Table of volume per atom and Young's modulus for crystals that contain selenium

For 15 crystals that contain selenium, I calculated the volume per atom and Young's modulus with Stillinger-Weber in LAMMPS. The results are in the table below.

```
crystal,volume per atom (Å³),Young's modulus (GPa)
Cd2Hg3Te4Se (C2),32.55,47
Zn2Hg2Te3Se (Pm),29.53,52
Zn2Hg4Te3Se3 (Pm),28.88,48
ZnCd3Te2SeS (Cm),28.53,68
ZnHgTeSe (Pmm2),28.01,55
Zn5Te4Se (I-4m2),27.22,63
Zn3Te2Se (P6_3mc),26.48,75
ZnHgSe2 (Pna2_1),25.33,60
Zn6Te3Se2S (P31m),25.17,90
Zn8Cd2Te3Se4S3 (Pm),24.53,83
Zn2Cd2HgSeS4 (Cm),23.46,88
Zn2Cd4SeS5 (P3m1),23.39,96
Zn7HgSe7S (Pm),23.03,76
Zn4TeSeS2 (R3m),22.92,96
Zn4TeSeS2 (P1),22.87,93
```

There is a general tendency for the Young's modulus to be lower where the volume per atom is larger. An exception can be seen in Zn6Te3Se2S, whose volume per atom (25.17 Å³) is larger than that of Zn7HgSe7S (23.03 Å³), while its Young's modulus (90 GPa) is higher than that of Zn7HgSe7S (76 GPa).